# Table of density, lattice parameter a and Debye temperature for crystals of space group P1

The following table collects the calculated density, lattice parameter a and Debye temperature of 12 crystals of space group P1. The calculations were carried out in MACE at the MACE-MPA-0+D3(BJ) level.

```
crystal         density (g/cm³)   a (Å)  elastic Debye temperature (K)
Mg5ZnHg2Te4S4               4.6  7.5986                          172.2
YScSiGeO7                   4.1  4.8163                          513.5
NaCa2LiSi2H2O8              2.7  5.3737                          603.3
TiVP4O14                    2.8  4.8705                          491.0
Na2ZnSnO4                   5.3  6.3061                          480.8
Mg3ZnSi2Ge2O12              4.1  5.0987                          618.1
Zn4Sn4SbP7                  4.7  7.0215                          293.7
AlGa2In3N6                  6.3  5.4277                          465.0
Zn2Ag4Si2S5O3               4.9  6.1254                          230.6
InAgTeS                     5.5  7.4336                          151.0
Al2GaSbAsP                  4.1  7.0107                          337.3
Be2SiGeAs3P                 4.2  5.2862                          417.1
```

The lattice parameter a and the Debye temperature tend to move in opposite directions across the table. Of NaCa2LiSi2H2O8 and TiVP4O14, it is NaCa2LiSi2H2O8 that has the larger lattice parameter a (5.3737 Å, against 4.8705 Å for TiVP4O14). Its Debye temperature, however, is higher: 603.3 K against 491.0 K. Averaged over the 3 crystals that contain sulfur, the Debye temperature is 184.6 K, compared with 468.9 K for the others.